Using VASP with PBE, density, volume per atom and minimum direct gap were calculated for 17 crystals that contain zirconium. The table gives the results. No calculation lies behind the mean atomic mass. It is fixed by the composition in the formula.

| crystal | mean atomic mass (u) | density (g/cm³) | volume per atom (Å³) | minimum direct gap (eV) |
|---|---|---|---|---|
| ZrGeTe4 (Cmc2_1) | 112.4 | 5.817 | 32.08 | 0.54 |
| ZrPbSeO2 (P4mm) | 81.9 | 6.771 | 20.08 | 2.31 |
| ZrCoAs (half-Heusler) | 75.0 | 7.509 | 16.59 | 1.93 |
| ZrSnPb2O6 (Fm-3m) | 72.0 | 8.343 | 14.34 | 2.46 |
| Ba4ZrSn3O12 (Im-3m) | 59.4 | 6.668 | 14.80 | 2.23 |
| LiZrHfBiO6 (I-4) | 58.2 | 7.224 | 13.37 | 2.30 |
| SrZrHfSnO6 (R3m) | 57.2 | 6.479 | 14.66 | 3.44 |
| Zr2HfSnO8 (Amm2) | 50.6 | 7.238 | 11.62 | 2.81 |
| ZrHf2SiO8 (P-4m2) | 50.4 | 7.691 | 10.87 | 1.71 |
| CaZrSeO2 (Amm2) | 48.5 | 4.286 | 18.77 | 2.51 |
| ZrTiSn2O6 (P4/mmm) | 47.3 | 5.822 | 13.48 | 1.20 |
| ZrTiSn2O6 (R3m) | 47.3 | 5.631 | 13.93 | 2.29 |
| Ca2ZrSnO6 (Fm-3m) | 38.6 | 4.655 | 13.77 | 3.62 |
| ZrGeO4 (P-42_1m) | 38.0 | 5.528 | 11.41 | 2.34 |
| ZrTiO4 (I-4m2) | 33.8 | 4.278 | 13.14 | 2.48 |
| ZrTi2SiO8 (P-1) | 28.6 | 4.494 | 10.56 | 1.48 |
| MgZrAl2O6 (R32) | 26.5 | 4.558 | 9.67 | 3.74 |

Broadly, where the mean atomic mass is higher, the density is higher too. Compare ZrGeTe4 with ZrHf2SiO8. The mean atomic mass of ZrGeTe4 is 112.4 u, that of ZrHf2SiO8 50.4 u, and yet the density of ZrGeTe4 (5.817 g/cm³) is lower than that of ZrHf2SiO8 (7.691 g/cm³). ZrGeTe4 is less dense than ZrHf2SiO8 although its atoms are heavier. They take up more room: 32.08 Å³ per atom against 10.87 Å³. Since density is mean atomic mass over volume per atom, that accounts for it.